Listed below are 9 crystals of space group Pmm2 that contain phosphorus with their volume per atom and density, as obtained from PBE calculations in SIESTA.

| crystal | volume per atom (Å³) | density (g/cm³) |
|---|---|---|
| Nb4AsP3 | 16.528 | 6.77 |
| Al2In2Bi3P | 33.097 | 5.90 |
| AlInBiP | 29.657 | 5.34 |
| Ga2In2Sb3P | 30.942 | 5.13 |
| Ga4AsPN2 | 16.850 | 5.09 |
| Ga2In2As3P | 26.169 | 4.96 |
| AlInSbP | 28.209 | 4.33 |
| AlInAsP | 25.235 | 4.07 |
| Al2SbP | 25.484 | 3.37 |

Among the listed crystals, the volume per atom of Al2In2Bi3P is largest and that of Nb4AsP3 is smallest, with 33.097 Å³ and 16.528 Å³ respectively. When the crystals are ordered by density, the values of the volume per atom show no clear trend. The relation used for density is the mean atomic mass divided by the volume per atom. For masses in u and volumes in Å³, a factor of 1.6605 is applied to express the result in g/cm³. When the table is divided into the 6 crystals that contain indium and the rest, mean values of the volume per atom of 28.885 Å³ and 19.621 Å³ are found. The series AlInAsP 25.235 Å³, AlInSbP 28.209 Å³, AlInBiP 29.657 Å³ differs only in one element, taken from successive periods of the same group. The volume per atom becomes larger at every step.